# Calculated volume per atom, density, band gap and isotopically pure lattice thermal conductivity at 300 K for crystals that contain aluminium

The table lists volume per atom, density, band gap and isotopically pure lattice thermal conductivity at 300 K for 12 crystals that contain aluminium. I calculated every value with r2SCAN, running the unnamed code.

```
crystal	volume per atom (Å³)	density (g/cm³)	band gap (eV)	lattice thermal conductivity at 300 K, single isotopes (W/(m K))
AlGaInSb3 (P3m1)	31.109	5.131	0.21	16.8
Al2In2SbAs3 (Amm2)	27.097	4.827	0.32	17.9
Al2In3Sb5 (R3m)	32.831	5.094	0.59	13.2
Al4SbAs2P (R3m)	23.802	3.580	0.79	40.9
Al4GaSb5 (I-4)	29.349	4.450	1.40	41.0
Al3GaIn2P6 (P3m1)	22.162	3.535	1.55	35.6
AlGa3As2P2 (R3m)	21.527	4.319	1.58	37.8
Al3InAsP3 (Pmm2)	22.322	3.381	1.72	32.7
AlGaInP3 (Imm2)	22.074	3.817	1.83	35.1
Al5InP6 (C222)	21.315	2.828	1.95	33.3
AlP (wurtzite)	20.563	2.340	2.30	96.7
Al2Ga3N5 (R3m)	10.994	5.032	2.93	139.4
```

Where the isotopically pure lattice thermal conductivity at 300 K is higher, the volume per atom tends to be smaller. Al4GaSb5 and Al5InP6 go the other way. The isotopically pure lattice thermal conductivity at 300 K is 41.0 W/(m K) for Al4GaSb5 and 33.3 W/(m K) for Al5InP6, so higher for Al4GaSb5, but the volume per atom of Al4GaSb5 is larger, 29.349 Å³ against 21.315 Å³. The 7 crystals that contain indium have a mean isotopically pure lattice thermal conductivity at 300 K of 26.4 W/(m K), and the others one of 71.2 W/(m K).